# A table of density, band gap and mean nearest-neighbour distance for crystals that contain oxygen

The values in the following table, the density, band gap and mean nearest-neighbour distance of 12 crystals that contain oxygen, were obtained from PBEsol calculations in VASP 6.6.1. The mean atomic mass in the table is not a result of the calculations but follows directly from the formula.

\begin{tabular}{lrrrr}
\hline
crystal & density (g/cm³) & mean atomic mass (u) & band gap (eV) & mean nearest-neighbour distance (Å) \\
\hline
Cu2SnO4 (Pbam) & 6.7 & 44.3 & 0.000 & 2.023 \\
TaIrO4 (Pmmm) & 10.8 & 72.9 & 0.000 & 1.996 \\
LaScIn2O6 (R3) & 6.4 & 51.0 & 2.590 & 2.126 \\
Ba2MgHgO4 (P4/mmm) & 6.4 & 70.4 & 0.732 & 2.172 \\
Fe2SiO4 (spinel) & 5.0 & 29.1 & 0.000 & 1.783 \\
LiNbO2 (P-3m1) & 5.2 & 33.0 & 0.000 & 2.037 \\
Sr2FeCoO6 (P4/mmm) & 5.9 & 38.6 & 0.000 & 2.039 \\
SiGeO4 (P1) & 2.9 & 27.5 & 4.220 & 1.659 \\
ZrSiGe2O6 (P4/mmm) & 5.1 & 36.1 & 1.033 & 1.995 \\
NaWO3 (cubic perovskite) & 7.2 & 51.0 & 0.000 & 2.103 \\
TaAlN2O (Fmmm) & 7.1 & 50.4 & 0.000 & 1.970 \\
MgTi2O5 (Cmcm) & 3.7 & 25.0 & 2.797 & 1.887 \\
\hline
\end{tabular}

At 2.172 Å, the mean nearest-neighbour distance of Ba2MgHgO4 is the largest in the table. At the other end stands SiGeO4, whose mean nearest-neighbour distance of 1.659 Å is the smallest. The mean nearest-neighbour distance and the mean atomic mass largely go together: a larger mean nearest-neighbour distance usually comes with a higher mean atomic mass. One exception is LiNbO2, which has a larger mean nearest-neighbour distance than TaAlN2O (2.037 Å against 1.970 Å) but a lower mean atomic mass (33.0 u against 50.4 u).